The table lists the Poisson's ratio, longitudinal speed of sound, Young's modulus and mean nearest-neighbour distance of 13 crystals of space group C2/m. All values were calculated with MACE-MPA-0 in MACE 0.3.16.

\begin{tabular}{lrrrr}
\hline
crystal & Poisson's ratio & longitudinal speed of sound (km/s) & Young's modulus (GPa) & mean nearest-neighbour distance (Å) \\
\hline
ScHf3Al2Ga2 & 0.25 & 4.59 & 152.9 & 2.95 \\
Si5C & 0.25 & 7.40 & 114.1 & 2.04 \\
Hf4Al6CuAu & 0.26 & 5.29 & 210.8 & 2.72 \\
YIn4N5 & 0.27 & 5.89 & 214.5 & 2.32 \\
ZrHfTi4N6 & 0.28 & 7.70 & 335.2 & 2.14 \\
Fe2CoNi4Pd & 0.29 & 6.00 & 245.0 & 2.55 \\
Mg4HfTiO8 & 0.29 & 7.31 & 189.1 & 2.01 \\
Ta4Cr2N3 & 0.32 & 4.80 & 212.2 & 2.01 \\
Hf5InN6 & 0.33 & 5.47 & 260.4 & 2.27 \\
FeCoPt & 0.33 & 4.81 & 199.5 & 2.61 \\
Sc2C3N6 & 0.34 & 8.74 & 138.2 & 1.40 \\
CoPt & 0.34 & 4.73 & 229.0 & 2.58 \\
Pd3PtSi8 & 0.36 & 5.84 & 131.0 & 2.41 \\
\hline
\end{tabular}

Of all crystals in the table, ScHf3Al2Ga2 has the largest mean nearest-neighbour distance, at 2.95 Å. The smallest mean nearest-neighbour distance belongs to Sc2C3N6, at 1.40 Å. As a tendency, the mean nearest-neighbour distance is smaller in crystals whose longitudinal speed of sound is higher. This does not hold for every pair. Compare Fe2CoNi4Pd with Ta4Cr2N3. The longitudinal speed of sound is higher for Fe2CoNi4Pd (6.00 km/s) than for Ta4Cr2N3 (4.80 km/s). Still, the mean nearest-neighbour distance of Fe2CoNi4Pd is larger, at 2.55 Å against 2.01 Å.